### Ionisation energy, minimum direct gap, electron affinity and mean nearest-neighbour distance of films that contain scandium

This table shows the ionisation energy, minimum direct gap, electron affinity and mean nearest-neighbour distance of 8 films that contain scandium. None of the values is measured: all were calculated in VASP with PBEsol.

```json
[
  {"crystal": "ScZnInO4(11-20)", "crystal structure": "R3m", "film": "5.1 Å", "ionisation energy (eV)": 5.40, "minimum direct gap (eV)": 1.73, "electron affinity (eV)": 3.67, "mean nearest-neighbour distance (Å)": 1.9632},
  {"crystal": "LaScO3(100)", "crystal structure": "Pnma", "film": "5.8 Å", "ionisation energy (eV)": 5.38, "minimum direct gap (eV)": 3.54, "electron affinity (eV)": 2.01, "mean nearest-neighbour distance (Å)": 2.0718},
  {"crystal": "ScIn2Cu3O6(010)", "crystal structure": "C2/m", "film": "14.8 Å", "ionisation energy (eV)": 4.40, "minimum direct gap (eV)": 0.69, "electron affinity (eV)": 3.71, "mean nearest-neighbour distance (Å)": 1.8950},
  {"crystal": "Sc2AlGa3N6(10-10)", "crystal structure": "P31m", "film": "14.8 Å", "ionisation energy (eV)": 4.22, "minimum direct gap (eV)": 2.02, "electron affinity (eV)": 2.21, "mean nearest-neighbour distance (Å)": 1.9283},
  {"crystal": "KScO2(11-20)", "crystal structure": "R-3m", "film": "6.4 Å", "ionisation energy (eV)": 4.01, "minimum direct gap (eV)": 2.87, "electron affinity (eV)": 1.13, "mean nearest-neighbour distance (Å)": 2.1732},
  {"crystal": "Sc3AlInN5(110)", "crystal structure": "I4mm", "film": "8.9 Å", "ionisation energy (eV)": 3.89, "minimum direct gap (eV)": 0.82, "electron affinity (eV)": 3.07, "mean nearest-neighbour distance (Å)": 2.1135},
  {"crystal": "Sc2InN3(001)", "crystal structure": "–", "film": "10 Å, Sc at the surface", "ionisation energy (eV)": 3.79, "minimum direct gap (eV)": 0.69, "electron affinity (eV)": 3.10, "mean nearest-neighbour distance (Å)": 2.1400},
  {"crystal": "YSc3InN5(010)", "crystal structure": "Imm2", "film": "4.6 Å", "ionisation energy (eV)": 3.76, "minimum direct gap (eV)": 1.01, "electron affinity (eV)": 2.76, "mean nearest-neighbour distance (Å)": 2.1759}
]
```

There is a tendency in the table for the minimum direct gap to be smaller where the electron affinity is larger. We should not read too much into this tendency. For ScZnInO4(11-20) the electron affinity is 3.67 eV and for Sc3AlInN5(110) it is 3.07 eV, so ScZnInO4(11-20) has the larger electron affinity. Its minimum direct gap, however, is larger, at 1.73 eV against 0.82 eV. Among the crystals, 5 contain indium. Their mean minimum direct gap is 0.99 eV, against 2.81 eV for the other crystals.